Here you will find calculated values of the minimum direct gap, ionisation energy and electron affinity for 10 films that contain aluminium. The calculations were done with LDA in CP2K. Structural relaxation was done beforehand with PBEsol, and the values here were calculated on those structures.

```
crystal	crystal structure	film	minimum direct gap (eV)	ionisation energy (eV)	electron affinity (eV)
Al2O3(110)	C2/m	8.5 Å	3.4	6.7	3.437
AlN(11-20)	wurtzite	7.8 Å	2.8	5.9	3.068
AlGa3As2P2(11-20)	R3m	3.9 Å	1.9	5.6	3.900
ScAlIn2As4(11-20)	P3m1	10.6 Å	1.1	5.1	3.983
AlGa2InSb4(11-20)	P3m1	8.8 Å	1.2	5.0	4.066
ScAlCu2O4(010)	C2/m	6.1 Å	2.0	4.9	2.926
AlGaInSb2P(110)	C222_1	17.2 Å	0.8	4.6	3.899
ScAlGaN3(110)	I4mm	6.5 Å	1.5	4.5	3.012
TiAlN2(11-20)	P3m1	6.3 Å	0.4	3.7	3.348
Sc2AlN3(100)	Cmc2_1	5.3 Å	0.9	3.2	2.315
```

Of all crystals in the table, Al2O3(110) has the largest minimum direct gap (3.4 eV) and TiAlN2(11-20) the smallest (0.4 eV). As a general tendency, the ionisation energy is higher where the minimum direct gap is larger. Not every pair follows the trend. ScAlCu2O4(010), whose minimum direct gap is larger than that of ScAlIn2As4(11-20) (2.0 eV versus 1.1 eV), has an ionisation energy of 4.9 eV, which is lower than the 5.1 eV found for ScAlIn2As4(11-20). The 3 crystals that contain indium have a mean minimum direct gap of 1.0 eV, and the others one of 1.8 eV.